## A computational survey of mean nearest-neighbour distance and formation energy in crystals of four elements

Calculated values of the mean nearest-neighbour distance and formation energy are presented for 17 crystals of four elements. The calculations were carried out with the unnamed code at the PBE level. The mean atomic mass is not a calculated quantity but follows directly from the chemical formula.

| crystal | mean atomic mass (u) | mean nearest-neighbour distance (Å) | formation energy (eV/atom) |
|---|---|---|---|
| BaSr3Ag8As8 (I4/mmm) | 93.1 | 2.83 | -0.4690 |
| RbHg2AsSe (I-4m2) | 128.1 | 2.82 | -0.3361 |
| InCd2AgSe4 (Cm) | 95.4 | 2.64 | -0.5105 |
| Ca3HfAs2C (P-6m2) | 65.8 | 2.63 | -0.4939 |
| Ti2Ge2TeO (P4mm) | 64.1 | 2.56 | -0.6581 |
| Ga3Fe3Co4Ni2 (P-3m1) | 60.8 | 2.46 | -0.2103 |
| Zn2Hg2SeS3 (R3m) | 88.4 | 2.43 | -0.4439 |
| TiNi2WSi4 (P2/m) | 57.7 | 2.41 | -0.3430 |
| Ca2Be4AsP3 (Cm) | 28.4 | 2.37 | -0.7159 |
| KNb2AlO6 (P4/mmm) | 34.8 | 2.18 | -2.1665 |
| TiTa2NbN4 (R3m) | 69.8 | 2.17 | -1.0964 |
| AlGa2In3N6 (C2/m) | 49.6 | 2.17 | 0.0698 |
| SrCaHf2O6 (Pmm2) | 58.1 | 2.14 | -3.2581 |
| Ba2TiPbO6 (Amm2) | 62.6 | 2.14 | -2.3695 |
| LaYNb2O8 (C2) | 45.1 | 1.97 | -3.1514 |
| Al3In2BN6 (P3m1) | 33.8 | 1.87 | -0.4951 |
| SiGeSnN4 (P2_1/m) | 39.4 | 1.82 | -0.1723 |

The mean nearest-neighbour distance is largest for BaSr3Ag8As8, at 2.83 Å, and smallest for SiGeSnN4, at 1.82 Å. A higher mean atomic mass is, for the most part, accompanied by a larger mean nearest-neighbour distance. Comparing SrCaHf2O6 with Ca2Be4AsP3 illustrates a departure from the trend. With a mean atomic mass of 58.1 u against 28.4 u, SrCaHf2O6 might be expected to follow the pattern, yet its mean nearest-neighbour distance of 2.14 Å is smaller than the 2.37 Å found for Ca2Be4AsP3.